Values for work function and density of states near the Fermi level of 7 films with (11-20) faces come from PBEsol calculations run in ABINIT 10.8.3.

| crystal | crystal structure | film | work function (eV) | DOS within 0.2 eV of the Fermi level (states/eV per atom) |
|---|---|---|---|---|
| PtTeSe(11-20) | P3m1 | 7.8 Å | 5.1 | 0.668 |
| AlAg(11-20) | R-3m | 4.4 Å | 4.5 | 0.652 |
| InAg(11-20) | WC type | 9.5 Å | 4.1 | 0.343 |
| NbN(11-20) | WC type | 5.9 Å | 4.1 | 0.606 |
| Sc5Zr2B14(11-20) | – | 11 Å, Zr at the surface | 3.8 | 0.408 |
| ScB2(11-20) | – | 11 Å, Sc at the surface | 3.7 | 0.378 |
| BaSi2(11-20) | P-3m1 | 10.1 Å | 3.1 | 0.326 |

Where the density of states near the Fermi level is higher, the work function is mostly larger as well. One exception is Sc5Zr2B14(11-20). Its density of states near the Fermi level is higher than that of InAg(11-20) (0.408 states/eV per atom vs 0.343 states/eV per atom), but its work function is smaller (3.8 eV vs 4.1 eV). The highest density of states near the Fermi level belongs to PtTeSe(11-20) (0.668 states/eV per atom) and the lowest to BaSi2(11-20) (0.326 states/eV per atom).